The table lists 8 crystals of three elements together with their density of states near the Fermi level and volume per atom, as calculated with r2SCAN in VASP. Unlike the other columns, the mean atomic mass comes straight from the formula rather than from the calculations.

| crystal | structure | DOS within 0.2 eV of the Fermi level (states/eV per atom) | volume per atom (Å³) | mean atomic mass (u) |
|---|---|---|---|---|
| Pt2WMo5 | P-4m2 | 0.89 | 15.6 | 132 |
| Sc2GaAg | P4/mmm | 0.76 | 19.5 | 67 |
| Nb5C2N3 | C2/m | 0.41 | 11.0 | 53 |
| TaWC2 | P4/mmm | 0.39 | 10.7 | 97 |
| NaTaAs2 | R-3m | 0.29 | 21.0 | 88 |
| MgAlIr2 | Heusler | 0.24 | 13.9 | 109 |
| Ga3AsN2 | P3m1 | 0.09 | 14.8 | 52 |
| Al2B3Sb5 | R3m | 0.04 | 22.5 | 70 |

The volume per atom and the density of states near the Fermi level don't seem to be connected in any clear way here. None of the other crystals reaches the volume per atom of Al2B3Sb5, which is 22.5 Å³, and none goes below that of TaWC2, which is 10.7 Å³.